This table covers 9 crystals that contain beryllium. The columns give minimum direct gaps, calculated with HSE03 in VASP 6.6.1. Before these calculations, the structures had been relaxed with PBEsol. The column for mean atomic mass is not a result of the calculations. It is taken from the formula.

| crystal | structure | mean atomic mass (u) | minimum direct gap (eV) |
|---|---|---|---|
| BeWO4 | F-43m | 42.8 | 6.1 |
| VBe2BO6 | R3 | 17.6 | 4.3 |
| ZnBeS2 | P-4m2 | 34.6 | 3.9 |
| Zn2Be2SeS3 | P3m1 | 40.5 | 3.3 |
| Zn3BeSeS3 | P3m1 | 47.5 | 3.0 |
| BaBeS2 | P3m1 | 52.6 | 2.8 |
| Be3CdSeS3 | R3m | 39.3 | 1.7 |
| KBeSb | P6_3/mmc | 56.6 | 1.7 |
| BaBeTe2 | P3m1 | 100.4 | 1.6 |

BeWO4 has the largest minimum direct gap in the table, 6.1 eV. The smallest minimum direct gap belongs to BaBeTe2, with 1.6 eV. Where the mean atomic mass is higher, the minimum direct gap is mostly smaller. Compare Zn3BeSeS3 and Be3CdSeS3. For Zn3BeSeS3, the mean atomic mass is 47.5 u, for Be3CdSeS3 it is 39.3 u. So the mean atomic mass of Zn3BeSeS3 is higher. But the minimum direct gap of Zn3BeSeS3, 3.0 eV, is larger than that of Be3CdSeS3, 1.7 eV. BeWO4 and ZnBeS2 form a further exception. BeWO4 has the higher mean atomic mass (42.8 u, with 34.6 u for ZnBeS2). Its minimum direct gap is nevertheless larger (6.1 eV, with 3.9 eV for ZnBeS2).